**Crystals that contain oxygen: band gap, formation energy, mean nearest-neighbour distance and density**

We consider here 18 crystals that contain oxygen, whose band gap, formation energy, mean nearest-neighbour distance and density were computed with PBE+D4 in CP2K 2026.2 and are listed in the table that follows.

| crystal | structure | band gap (eV) | formation energy (eV/atom) | mean nearest-neighbour distance (Å) | density (g/cm³) |
|---|---|---|---|---|---|
| HgO | Pnma | 1.01 | -0.327 | 2.08 | 10.56 |
| Sb2Te2O | P4/nmm | 0.00 | -0.350 | 2.67 | 6.51 |
| AuBiO2 | P4mm | 0.00 | -0.362 | 2.31 | 11.67 |
| In3Cu5O4 | C2/m | 0.00 | -0.376 | 2.00 | 5.99 |
| KBrO3 | R3m | 3.39 | -0.589 | 1.95 | 3.18 |
| LiAuO2 | C2/c | 1.18 | -0.878 | 1.99 | 7.51 |
| Bi2TeO2 | I4/mmm | 0.00 | -0.954 | 2.58 | 9.36 |
| BiAsO4 | P2_1/c | 3.06 | -1.171 | 1.84 | 6.98 |
| GaInO2 | P-6m2 | 0.00 | -1.244 | 2.06 | 6.09 |
| RbKBi2O4 | C2 | 1.75 | -1.343 | 2.32 | 6.13 |
| LiPH2O2 | C2/m | 5.38 | -1.386 | 1.54 | 1.60 |
| CaAgO2 | Cmme | 0.00 | -1.613 | 2.23 | 5.56 |
| NaLiCO3 | C2/m | 4.40 | -1.749 | 1.59 | 2.27 |
| CaCuO2 | P4/mmm | 0.00 | -1.806 | 2.08 | 4.71 |
| MgZn2O3 | I-4m2 | 1.36 | -1.853 | 1.99 | 4.62 |
| CaLiO2 | P4/mmm | 0.00 | -2.018 | 2.05 | 2.81 |
| SrO | NiAs type | 3.03 | -2.720 | 2.59 | 4.97 |
| Al2SiO5 | Pnma | 5.14 | -2.951 | 1.68 | 3.21 |

The mean nearest-neighbour distance ranges from 1.54 Å for LiPH2O2 to 2.67 Å for Sb2Te2O. On the whole, crystals with a larger mean nearest-neighbour distance have a smaller band gap, though the tendency is not without exceptions. Compare SrO with In3Cu5O4: the mean nearest-neighbour distance is larger for SrO (2.59 Å, against 2.00 Å), whereas the band gap is larger (3.03 eV, against 0.00 eV). Although the mean nearest-neighbour distance of Bi2TeO2, 2.58 Å, is close to that of SrO, 2.59 Å, their band gaps differ markedly, at 0.00 eV and 3.03 eV.